# Calculated Young's modulus, mean nearest-neighbour distance, elastic constant C33 and bulk modulus for crystals that contain carbon

The table below lists the calculated Young's modulus, mean nearest-neighbour distance, elastic constant C33 and bulk modulus of 19 crystals that contain carbon. All values were obtained with PET-OMAD-S in UPET. Not every crystal in this list is known to be obtainable, and calculations of this sort cannot decide the question. A few exist only on paper.

```
crystal             Young's modulus (GPa)  mean nearest-neighbour distance (Å)  C33 (GPa)  bulk modulus (GPa)
NbMo2CN2 (P-6m2)                      481                                2.179      696.6                 327
HfMo2CN2 (P3m1)                       267                                2.158      398.4                 302
NbRuCN (P-6m2)                        146                                2.029      401.6                 261
HfTi5CN5 (P3m1)                       408                                2.123      428.6                 257
HfTi2CN2 (P3m1)                       409                                2.148      433.4                 250
Hf2TiC2N (P-3m1)                      427                                2.227      457.1                 241
ZrTi2C3 (I4/mmm)                      385                                2.130      523.5                 236
Ta5NbC3 (P31m)                        272                                2.177      404.0                 223
ScTiCN (R3m)                          394                                2.158      433.4                 214
TiTaSi2C4 (P3m1)                      215                                1.943      359.6                 190
Sc2GaC2 (I4/mmm)                      233                                2.036      343.9                 131
TaGaGeC (R3m)                          58                                2.128      247.5                 121
LuMgAlC2 (P-4m2)                      209                                2.221      300.7                 116
SiGe2C (P-4m2)                        164                                2.139      187.5                 110
Al2CS (R3m)                           153                                2.035      177.7                  99
Ge2SnC (P-6m2)                        133                                2.151      210.3                  88
Y6SiPbC2 (P4/mmm)                     154                                2.595      190.1                  80
Cd3Pb3B2C2 (P-6m2)                     63                                2.383      105.9                  71
Ge2Sn3C (I-4m2)                        76                                2.448       95.7                  68
```

There is a general tendency for the elastic constant C33 to be higher where the Young's modulus is higher. The tendency does not hold everywhere. For LuMgAlC2, the Young's modulus is 209 GPa, above the 146 GPa of NbRuCN, but the elastic constant C33 of LuMgAlC2, 300.7 GPa, is lower than that of NbRuCN, 401.6 GPa.